Calculations with PET-MAD-S 1.6 in UPET 0.3.1 give the formation energy and volume per atom shown here. The set holds 8 crystals that contain silicon. The formula fixes the mean atomic mass. It is not an output of the calculations.

```
crystal            mean atomic mass (u)  formation energy (eV/atom)  volume per atom (Å³)
Si5GeN8 (Pm)                       23.2                     -1.1124                  10.7
Si3C (C2)                          24.1                      0.4483                  14.8
Si2GeN4 (Pm)                       26.4                     -0.9153                  11.0
TiSiGe (F222)                      49.5                     -0.4394                  14.8
Si2Sn (Imm2)                       58.3                      0.1283                  24.7
Si3Ge4Sn2C (Cm)                    62.4                      0.2528                  21.1
Ti3SiSe8 (C2/m)                    67.0                     -0.8990                  21.7
AgSiPb (P6_3/mmc)                 114.4                      0.5371                  21.9
```

There is a tendency here. Crystals with a higher mean atomic mass mostly show a larger volume per atom too. Take Ti3SiSe8 and Si2Sn. Ti3SiSe8 has the higher mean atomic mass, 67.0 u against 58.3 u. But its volume per atom is smaller, 21.7 Å³ against 24.7 Å³. The largest volume per atom belongs to Si2Sn (24.7 Å³). The smallest volume per atom belongs to Si5GeN8 (10.7 Å³).